The density, Fermi velocity, density of states near the Fermi level and volume per atom of crystals of space group Fm-3m that contain nickel

In the following table, 7 crystals of space group Fm-3m that contain nickel are compared by their density, Fermi velocity, density of states near the Fermi level and volume per atom, each value calculated with PBEsol in VASP 6.6.1.

\begin{tabular}{lrrrr}
\hline
crystal & density (g/cm³) & mean Fermi velocity (×10⁵ m/s) & DOS within 0.2 eV of the Fermi level (states/eV per atom) & volume per atom (Å³) \\
\hline
TaNi3 & 12.272 & 2.6 & 1.112 & 12.08 \\
CrNi3 & 8.870 & 2.0 & 1.140 & 10.67 \\
Ni3Sn & 9.798 & 4.8 & 0.673 & 12.49 \\
AlNi3 & 7.696 & 3.1 & 0.708 & 10.95 \\
Fe3Ni & 8.463 & 2.0 & 1.201 & 11.10 \\
Ni3Au & 12.760 & 2.2 & 1.367 & 12.14 \\
GaNi3 & 9.261 & 3.1 & 0.772 & 11.02 \\
\hline
\end{tabular}

- A tendency can be seen for the volume per atom to be larger in crystals whose density is higher.
- Against this trend, TaNi3 has a higher density than Ni3Sn (12.272 g/cm³ and 9.798 g/cm³), but a volume per atom that is smaller, 12.08 Å³ as opposed to 12.49 Å³.
- The density of a crystal is its mean atomic mass divided by its volume per atom. With the mass in u and the volume in Å³, multiplying the quotient by 1.6605 gives the density in g/cm³.
- Of all the entries, Ni3Sn reaches the largest volume per atom and CrNi3 the smallest volume per atom, at 12.49 Å³ and 10.67 Å³ respectively.